### Calculated lattice parameter a, Poisson's ratio and refractive index of crystals of space group Fm-3m that contain fluorine

The following table contains calculated values of the lattice parameter a, Poisson's ratio and refractive index for 11 crystals of space group Fm-3m that contain fluorine. The calculations were performed in VASP 6.6.1 with PBE.

| crystal | a (Å) | Poisson's ratio | long-wavelength refractive index |
|---|---|---|---|
| Cs2PbF6 | 9.4886 | 0.3345 | 1.462 |
| Cs2SiF6 | 9.0626 | 0.3324 | 1.402 |
| KNaZn2F6 | 8.1926 | 0.3101 | 1.512 |
| Rb2SiF6 | 8.6100 | 0.3096 | 1.372 |
| K2SiF6 | 8.2607 | 0.2984 | 1.362 |
| K2LiAlF6 | 7.9760 | 0.2980 | 1.433 |
| Na2NiF6 | 7.6885 | 0.2945 | 1.603 |
| RbKZn2F6 | 8.3252 | 0.2927 | 1.554 |
| K2NiF6 | 8.2738 | 0.2847 | 1.523 |
| K2MgZnF6 | 8.1778 | 0.2757 | 1.473 |
| Na2LiAlF6 | 7.6351 | 0.2571 | 1.392 |

The highest Poisson's ratio in the table belongs to Cs2PbF6 (0.3345). The lowest belongs to Na2LiAlF6 (0.2571). In general, crystals with a higher Poisson's ratio also have a larger lattice parameter a, although the relation is not strict.

One exception is KNaZn2F6, compared with RbKZn2F6. Although the Poisson's ratio of KNaZn2F6 is higher (0.3101 against 0.2927), its lattice parameter a (8.1926 Å) is smaller than that of RbKZn2F6 (8.3252 Å). Substituting one element by its heavier group neighbours increases the Poisson's ratio step by step (K2SiF6 0.2984, Rb2SiF6 0.3096, Cs2SiF6 0.3324). Averaged over the 3 crystals that contain silicon, the Poisson's ratio is 0.3135. For the others, the average is 0.2934.